Calculated values of density of states near the Fermi level and distance to the site's neighbours for 16 point defects in crystals that contain copper follow. Method: PBE. Program: GPAW.

```
crystal    crystal structure                                         defect  DOS within 0.4 eV of the Fermi level (states/eV per atom)  mean distance to neighbours (Å)
ZnBe4Cu                F-43m                                       12.5% Pt                                                      0.148                            2.577
Be2Cu            cubic Laves                                         25% Pd                                                      0.184                            2.556
AlCu                  P4/mmm                     Ag-doped, cell of 32 atoms                                                      0.262                            2.762
Al2NiCu               P4/mmm                     Pt-doped, cell of 32 atoms                                                      0.264                            2.771
CuAg2Sn                 Pmm2                                         25% Ga                                                      0.270                            2.853
Al5Cu3                  Pmm2                                         20% Ga                                                      0.328                            2.758
Al2CuAg                 Pmm2                                         25% In                                                      0.329                            2.951
Al2CuRh               P4/mmm                                       12.5% Fe                                                      0.357                            2.539
Al5Cu2Ag5               P3m1                                         20% Pb                                                      0.370                            3.396
ZrCdCu2              Heusler                     Zn-doped, cell of 32 atoms                                                      0.371                            2.806
Cu3AsSe4               I-42m                      W-doped, cell of 32 atoms                                                      0.390                            2.385
Al4CuIr                 I422                     Zn-doped, cell of 24 atoms                                                      0.406                            2.644
BaZnCuAs2              I-4m2                                         20% Ni                                                      0.413                            2.354
BaGa4Cu3              P4/mmm                                       16.7% Co                                                      0.516                            2.480
CuO                 P4_2/mmc  25% Cl, +1% biaxial strain in the (001) plane                                                      0.617                            2.250
BaCuRuAs2              I-4m2                     Ca-doped, cell of 25 atoms                                                      0.759                            3.408
```

Knowing the density of states near the Fermi level says little here about the distance to the site's neighbours. The largest distance to the site's neighbours belongs to Ca-doped BaCuRuAs2 (3.408 Å), the smallest distance to the site's neighbours to CuO with 25% Cl (2.250 Å).